# Effective hole mass, effective electron mass and minimum direct gap of sheets that contain tin, calculated values

Below are 7 sheets that contain tin with their effective hole mass, effective electron mass and minimum direct gap. The values were calculated with rev-vdW-DF2, using VASP 6.6.1.

| crystal | form | hole mass (mₑ) | electron mass (mₑ) | minimum direct gap (eV) |
|---|---|---|---|---|
| ZrSnF6 | 2 layers | 2.3 | 0.92 | 4.1 |
| CdSnI3Br | single layer | 0.8 | 0.43 | 2.3 |
| V2Sn3O8 | 2 layers | 1.3 | 2.59 | 2.1 |
| Ge5Sn3Se5S3 | 2 layers | 0.3 | 0.25 | 0.8 |
| ZnSnTe2 | 2 layers | 0.2 | 0.34 | 0.7 |
| GeSnSb4Te8 | 2 layers | 0.4 | 0.10 | 0.4 |
| SnSb2Te4 | 2 layers | 1.5 | 0.09 | 0.3 |

As a tendency, a larger minimum direct gap goes with a larger effective electron mass. ZrSnF6 and V2Sn3O8 go against this. The minimum direct gap of ZrSnF6 is larger (4.1 eV against 2.1 eV), but its effective electron mass is smaller (0.92 mₑ against 2.59 mₑ). Of the crystals in the table, ZrSnF6 has the largest minimum direct gap, 4.1 eV, and SnSb2Te4 the smallest minimum direct gap, 0.3 eV. The mean minimum direct gap is 0.5 eV for the 3 crystals that contain tellurium and 2.3 eV for the remainder.